This entry lists 12 crystals of two elements together with their elastic constant C44 and volume per atom, which I obtained from HSE06 calculations in the unnamed plane-wave code. The mean atomic mass is not a result of the calculations. It follows directly from the formula.

```json
[
  {"crystal": "Ti3N2", "structure": "R-3m", "C44 (GPa)": 135.44, "volume per atom (Å³)": 10.95, "mean atomic mass (u)": 34.32},
  {"crystal": "FeSi2", "structure": "P4/mmm", "C44 (GPa)": 140.31, "volume per atom (Å³)": 12.00, "mean atomic mass (u)": 37.34},
  {"crystal": "Mn2Al", "structure": "I4/mmm", "C44 (GPa)": 177.54, "volume per atom (Å³)": 11.17, "mean atomic mass (u)": 45.62},
  {"crystal": "CuPd", "structure": "CsCl type", "C44 (GPa)": 97.85, "volume per atom (Å³)": 13.53, "mean atomic mass (u)": 84.98},
  {"crystal": "AlPd3", "structure": "I4/mcm", "C44 (GPa)": 61.24, "volume per atom (Å³)": 14.57, "mean atomic mass (u)": 86.56},
  {"crystal": "TaV2", "structure": "cubic Laves", "C44 (GPa)": 4.10, "volume per atom (Å³)": 14.75, "mean atomic mass (u)": 94.28},
  {"crystal": "TiPd7", "structure": "Fm-3m", "C44 (GPa)": 102.78, "volume per atom (Å³)": 14.85, "mean atomic mass (u)": 99.10},
  {"crystal": "TaMo7", "structure": "P4/mmm", "C44 (GPa)": 113.01, "volume per atom (Å³)": 15.68, "mean atomic mass (u)": 106.57},
  {"crystal": "Gd2C", "structure": "R-3m", "C44 (GPa)": 13.20, "volume per atom (Å³)": 23.95, "mean atomic mass (u)": 108.84},
  {"crystal": "Lu2C", "structure": "R-3m", "C44 (GPa)": 28.86, "volume per atom (Å³)": 20.99, "mean atomic mass (u)": 120.65},
  {"crystal": "NbAu3", "structure": "P4/mmm", "C44 (GPa)": 65.19, "volume per atom (Å³)": 17.41, "mean atomic mass (u)": 170.95},
  {"crystal": "IrPb", "structure": "NiAs type", "C44 (GPa)": 91.39, "volume per atom (Å³)": 20.67, "mean atomic mass (u)": 199.71}
]
```

There is a tendency for the volume per atom to be smaller in crystals whose elastic constant C44 is higher, but it does not hold for every pair. An exception I find is IrPb, whose elastic constant C44 (91.39 GPa) is higher than that of TaV2 (4.10 GPa) while its volume per atom (20.67 Å³) is larger than that of TaV2 (14.75 Å³). In this set the elastic constant C44 is lowest for TaV2 (4.10 GPa) and highest for Mn2Al (177.54 GPa).